Below are 9 crystals of space group Ccce. Their maximum zone-centre phonon frequency without LO shift, lattice parameter b, lattice parameter c and minimum optical phonon frequency come from MACE-MPA-0 calculations carried out in MACE.

| crystal | max. phonon at Γ, no LO shift (cm⁻¹) | b (Å) | c (Å) | min. optical phonon at Γ (cm⁻¹) |
|---|---|---|---|---|
| AuPb4 | 95.43 | 12.461 | 6.889 | 17.2 |
| In4Au | 126.31 | 12.052 | 6.521 | 32.3 |
| CuSb4 | 125.41 | 12.316 | 6.472 | 24.3 |
| CuSn4 | 135.95 | 12.026 | 6.345 | 23.9 |
| In4Cu | 151.61 | 11.969 | 6.300 | 31.3 |
| Al4Cu | 313.59 | 10.661 | 5.700 | 60.1 |
| Al4Pt | 330.31 | 11.499 | 5.648 | -60.3 |
| Ag4Pd | 175.82 | 12.723 | 5.535 | -55.4 |
| InAg4 | 163.75 | 14.673 | 4.993 | -38.0 |

Of all entries, AuPb4 has the largest lattice parameter c (6.889 Å) and InAg4 has the smallest (4.993 Å). Comparing any two crystals, the one with the larger lattice parameter c usually has the lower maximum zone-centre phonon frequency without LO shift. The tendency does not hold for Al4Cu and InAg4. Although Al4Cu has the larger lattice parameter c, 5.700 Å compared with 4.993 Å, its maximum zone-centre phonon frequency without LO shift of 313.59 cm⁻¹ is higher than the 163.75 cm⁻¹ of InAg4.

Some frequencies in this table are negative. A negative entry marks an imaginary frequency, so the structure is not stable as given.